Calculated minimum optical phonon frequency and lattice parameter a of crystals with the half-Heusler structure

We calculated the minimum optical phonon frequency and lattice parameter a of 13 crystals with the half-Heusler structure with PET-MAD-S 1.6. The calculations used UPET. The table gives the results. The mean atomic mass is not a calculated result. It follows from the formula.

```
crystal  mean atomic mass (u)  min. optical phonon at Γ (cm⁻¹)   a (Å)
HfRuTe                    136                              162  6.2688
InIrAs                    127                              117  6.1760
BaIBr                     115                               77  8.0334
MgAuSn                    113                              132  6.4427
ScHgGe                    106                              138  6.4528
TiPtGe                    105                              207  5.9488
BaICl                     100                               88  7.8879
BaIF                       94                              -47  7.5845
ZrNiSn                     90                              195  6.1145
ZnAgP                      68                              116  5.9457
LiMgSb                     51                              132  6.3395
LiMgSn                     50                              145  6.4196
NaBeAs                     36                              241  5.8186
```

In most cases, a larger lattice parameter a goes with a lower minimum optical phonon frequency. LiMgSn and ZnAgP go against this trend. The lattice parameter a of LiMgSn is larger (6.4196 Å against 5.9457 Å). Yet its minimum optical phonon frequency is higher: 145 cm⁻¹ against 116 cm⁻¹. The 3 crystals that contain barium have a mean minimum optical phonon frequency of 39 cm⁻¹. The others have a mean of 158 cm⁻¹.

Negative entries in the table denote imaginary phonon frequencies. These indicate that the structure is not stable in this form.